The density, c-axis Drude plasma energy and c-axis product of resistivity and mean free path of 11 crystals of space group P4/mmm that contain molybdenum were obtained from PBEsol calculations performed with VASP and are collected in the table.

| crystal | density (g/cm³) | c-axis Drude plasma energy (eV) | c-axis product of resistivity and mean free path (×10⁻¹⁶ Ω m²) |
|---|---|---|---|
| WMoSi2Ge2 | 9.45 | 2.990 | 36.57 |
| AlRu2Mo3 | 9.85 | 3.445 | 22.83 |
| TiMoSi4 | 5.23 | 3.459 | 21.53 |
| Ti3Rh2Mo | 8.38 | 3.154 | 19.05 |
| TaMo | 14.02 | 5.817 | 10.83 |
| TiMo5 | 9.53 | 6.071 | 9.68 |
| NbWMo2 | 12.25 | 7.776 | 7.49 |
| NbMo5 | 10.12 | 7.534 | 7.25 |
| TaNb2Mo3 | 11.12 | 7.642 | 7.18 |
| AlMo3 | 8.62 | 5.777 | 6.50 |
| Ta3Mo | 15.61 | 8.430 | 4.65 |

The density ranges from 5.23 g/cm³ for TiMoSi4 to 15.61 g/cm³ for Ta3Mo. A tendency is observed for the c-axis Drude plasma energy to be higher where the density is higher. WMoSi2Ge2 goes against this: its density is higher than that of TiMoSi4 (9.45 g/cm³ against 5.23 g/cm³), yet its c-axis Drude plasma energy is lower (2.990 eV against 3.459 eV).